The table lists outward shift of the neighbours and gap between filled and empty levels for 11 point defects in crystals that contain oxygen, calculated with PBE in VASP 6.6.1.

```
crystal,crystal structure,defect,mean outward shift of neighbours (Å),gap between filled and empty levels (eV)
ZrHfSi2O8,I-4m2,"O vacancy (site 2 of 2), cell of 35 atoms",-0.21,2.869
MgZn5O6,R3,"Zn vacancy (site 1 of 3), cell of 23 atoms",0.27,0.000
Mg5ZnO6,C2/m,"O vacancy (next to 5 Mg and 1 Zn), cell of 23 atoms",-0.02,2.502
GaInO3,R32,"In vacancy, cell of 39 atoms",0.16,0.072
NiO,R-3m,"O vacancy, cell of 27 atoms",-0.11,0.508
MgZnO2,P3m1,"Mg vacancy, −1% biaxial strain in the (0001) plane, cell of 35 atoms",0.22,0.000
La2SnPbO6,R-3,"La vacancy, cell of 29 atoms",0.41,0.000
Zn2SiO4,I-42d,"Si vacancy, cell of 27 atoms",0.21,0.283
In2CdO4,spinel,"O vacancy, cell of 27 atoms",-0.07,0.124
Li3PO4,Pmn2_1,"Li vacancy (site 1 of 2), cell of 31 atoms",0.17,0.000
ScAlCu2O4,P2/m,"Cu vacancy (site 2 of 2), cell of 31 atoms",0.06,0.000
```

In general, where the gap between filled and empty levels is larger, the outward shift of the neighbours is smaller. The Si vacancy in Zn2SiO4 and the Cu vacancy in ScAlCu2O4 deviate from this tendency. The Si vacancy in Zn2SiO4 has the larger gap between filled and empty levels of the two (0.283 eV against 0.000 eV), yet its outward shift of the neighbours is larger than that of the Cu vacancy in ScAlCu2O4 (0.21 Å against 0.06 Å).